# Calculated mean nearest-neighbour distance and band gap of crystals of space group R-3 that contain sulfur

The table below lists the mean nearest-neighbour distance and band gap of 8 crystals of space group R-3 that contain sulfur, which I calculated with PBE in VASP.

| crystal | mean nearest-neighbour distance (Å) | band gap (eV) |
|---|---|---|
| Ba2TaBiS6 | 2.6256 | 0.88 |
| Ba2TaAsS6 | 2.6029 | 0.73 |
| Ba2TaSbS6 | 2.6184 | 0.63 |
| Ba2TaPS6 | 2.5959 | 0.60 |
| CdHgC2S6 | 1.9202 | 0.28 |
| WTeS6 | 2.2575 | 0.00 |
| La2WS6 | 2.4911 | 0.00 |
| CdCoC2S6 | 1.8768 | 0.00 |

Down the group, the band gap does not change in one direction throughout: Ba2TaPS6 0.60 eV, Ba2TaAsS6 0.73 eV, Ba2TaSbS6 0.63 eV, Ba2TaBiS6 0.88 eV. Broadly, I see band gap and mean nearest-neighbour distance rising and falling together here, in the sense that a larger band gap tends to come with a larger mean nearest-neighbour distance.

Compare CdHgC2S6 and La2WS6. The band gap is 0.28 eV for CdHgC2S6 and 0.00 eV for La2WS6, the mean nearest-neighbour distance 1.9202 Å and 2.4911 Å. Here the crystal with the larger band gap has the smaller mean nearest-neighbour distance, contrary to the trend. The mean band gap is 0.71 eV for the 4 crystals that contain tantalum and 0.07 eV for all others.